This page collects the calculated band gaps of 10 crystals that contain chlorine, obtained with PBEsol+D3(BJ) in GPAW 26.7.0. All crystal structures had been relaxed with another method, r2SCAN, before these runs. The mean atomic mass column is derived from the formula, not computed.

```
crystal                 structure  mean atomic mass (u)  band gap (eV)
AuCl                     I4_1/amd                116.21           1.83
Au5Cl4F                    I4/mmm                114.56           0.89
CsCdCl3          cubic perovskite                 70.33           1.60
Ag5Cl4F                    I4/mmm                 70.01           0.25
Cs2SnCl6                    Fm-3m                 66.36           2.65
Cs2NaLaCl6                 P4/mmm                 64.04           2.95
Cs2LiInCl6                   R-3m                 60.03           3.27
Cs3RbLi2In2Cl12               R3m                 57.66           3.28
CsRbLiInCl6                   R3m                 55.28           3.27
ZnSiCl6                       R-3                 38.27           2.32
```

A larger band gap tends to go with a lower mean atomic mass. Not all crystals follow this. AuCl has a larger band gap than Ag5Cl4F (1.83 eV against 0.25 eV) but a higher mean atomic mass (116.21 u against 70.01 u).

PBEsol+D3(BJ) tends to give band gaps below the measured values.